Mean nearest-neighbour distance and density of crystals that contain tellurium

Calculations with rev-vdW-DF2, run in VASP, gave the mean nearest-neighbour distance and density of 8 crystals that contain tellurium, which are listed in the table.

```
crystal      structure  mean nearest-neighbour distance (Å)  density (g/cm³)
Sn2BiSb3Te8         Cm                                3.082              6.6
HgSnTeSe           R3m                                2.989              7.9
Sc2Ge2Te5          R3m                                2.842              5.6
Ge3PbTe4            Pm                                2.842              6.6
NbCrTe4           P2/m                                2.722              6.9
ZrPt3Te3Se5       P3m1                                2.643              8.5
VWTe2Se2         P-6m2                                2.623              8.0
W2TeSe3           P3m1                                2.581              9.3
```

W2TeSe3 gave the highest density of all the crystals listed (9.3 g/cm³), and Sc2Ge2Te5 gave the lowest density (5.6 g/cm³). The density and the mean nearest-neighbour distance mostly ran in opposite directions: crystals with a higher density generally showed a smaller mean nearest-neighbour distance.

The tendency did not hold for Sn2BiSb3Te8 and Sc2Ge2Te5. Although the density of Sn2BiSb3Te8 was higher (6.6 g/cm³, compared with 5.6 g/cm³), its mean nearest-neighbour distance came out larger (3.082 Å, compared with 2.842 Å). Averaged over the 4 crystals that contain selenium, the density was 8.4 g/cm³. For the other crystals, the mean was 6.4 g/cm³.